Calculated values of minimum direct gaps follow for 12 crystals of two elements. Method: PBE. Program: GPAW. Geometry relaxation was done with a different method, PBEsol, before these calculations. Unlike the other columns, mean atomic mass is not a calculated value. It is set by the formula.

| crystal | minimum direct gap (eV) | mean atomic mass (u) |
|---|---|---|
| ZrS2 (P2_1/c) | 0.9 | 51.8 |
| BaH2 (Pnma) | 3.4 | 46.4 |
| RuS2 (Pnnm) | 1.4 | 55.1 |
| SbO2 (C2/c) | 2.3 | 51.3 |
| GaN (rock salt) | 2.8 | 41.9 |
| OsSe2 (Pnnm) | 0.8 | 116.1 |
| TiS2 (I-42d) | 1.8 | 37.3 |
| GeSe (Pnma) | 0.9 | 75.8 |
| SrF2 (Pnma) | 7.4 | 41.9 |
| SnS2 (I-42d) | 1.8 | 60.9 |
| ZrO2 (rutile) | 3.7 | 41.1 |
| Na2Se (antifluorite) | 2.1 | 41.7 |

- Crystals with a higher mean atomic mass mostly have a smaller minimum direct gap.
- An exception: BaH2 has a higher mean atomic mass than TiS2 (46.4 u, 37.3 u), but a larger minimum direct gap (3.4 eV, 1.8 eV).
- A similar mean atomic mass does not mean a similar minimum direct gap. SrF2 and ZrO2 show 41.9 u and 41.1 u, but 7.4 eV and 3.7 eV.